In this round I calculated mean nearest-neighbour distance and formation energy for 19 crystals of space group P3m1 that contain nitrogen using UPET 0.3.1 with PET-OMat-S, and I list the values here. Mean atomic masses follow from the formulas alone. They are not output of the calculations.

```
crystal     mean nearest-neighbour distance (Å)  formation energy (eV/atom)  mean atomic mass (u)
Al8Sb3As4N                                 2.43                      -0.245                    56
ZrHf2C2N                                   2.30                      -1.316                    81
ScInPN                                     2.28                      -0.671                    51
Y2AlGa3N6                                  2.20                      -0.675                    42
ZrWN                                       2.18                      -0.673                    96
Ga3InAsN3                                  2.07                      -0.113                    55
Ga2BiN3                                    2.04                       0.065                    65
MgTiN2                                     2.03                      -1.229                    25
Y3Al2GaN6                                  2.02                      -1.151                    40
Cr7WN8                                     2.01                      -0.539                    41
AlGa2PN2                                   2.01                      -0.398                    38
TiZnN2                                     2.00                      -0.845                    35
AlGa4InN6                                  1.96                      -0.532                    42
NbAlN2                                     1.94                      -0.912                    37
Al7InN8                                    1.91                      -1.243                    26
Al5GaN6                                    1.91                      -1.305                    24
Al4GaBN6                                   1.82                      -1.093                    23
ZnSiN2                                     1.79                      -0.522                    30
Ga2InB3N6                                  1.71                      -0.230                    31
```

Al8Sb3As4N comes out with the largest mean nearest-neighbour distance in the table, 2.43 Å, while the smallest mean nearest-neighbour distance, 1.71 Å, belongs to Ga2InB3N6. Broadly, a crystal with a higher mean atomic mass also has a larger mean nearest-neighbour distance in these results. The trend does not hold for AlGa4InN6 and MgTiN2. Although the mean atomic mass of AlGa4InN6 is higher (42 u compared with 25 u), its mean nearest-neighbour distance of 1.96 Å is smaller than the 2.03 Å of MgTiN2.

Some of these crystals exist only on paper, and calculations of this kind cannot show whether each of them can be made.